The table below holds mean nearest-neighbour distance and surface energy for 8 films that contain phosphorus. All values were calculated with SevenNet-l3i5+D3(BJ) using SevenNet.

| crystal | crystal structure | film | mean nearest-neighbour distance (Å) | surface energy (J/m²) |
|---|---|---|---|---|
| ZnP2O6(001) | C2/c | 7.1 Å | 1.57 | 1.30 |
| LiBeP(100) | P4/nmm | 5.4 Å | 2.23 | 1.13 |
| Al2GaP3(010) | Cc | 11.7 Å | 2.33 | 1.08 |
| AlP(110) | zinc blende | 7.8 Å | 2.34 | 1.16 |
| GaInAsP(100) | Pmn2_1 | 6.2 Å | 2.42 | 0.82 |
| NaZnP(100) | P4/nmm | 8.0 Å | 2.56 | 0.72 |
| In2AsP(11-20) | R3m | 6.4 Å | 2.58 | 0.72 |
| In3As2P(100) | C2 | 6.3 Å | 2.60 | 0.73 |

Range of mean nearest-neighbour distance: from 1.57 Å for ZnP2O6(001) to 2.60 Å for In3As2P(100). In most rows a larger mean nearest-neighbour distance goes with a lower surface energy. Exception: In3As2P(100) has the larger mean nearest-neighbour distance (2.60 Å vs 2.56 Å for NaZnP(100)), but its surface energy is higher (0.73 J/m² vs 0.72 J/m²).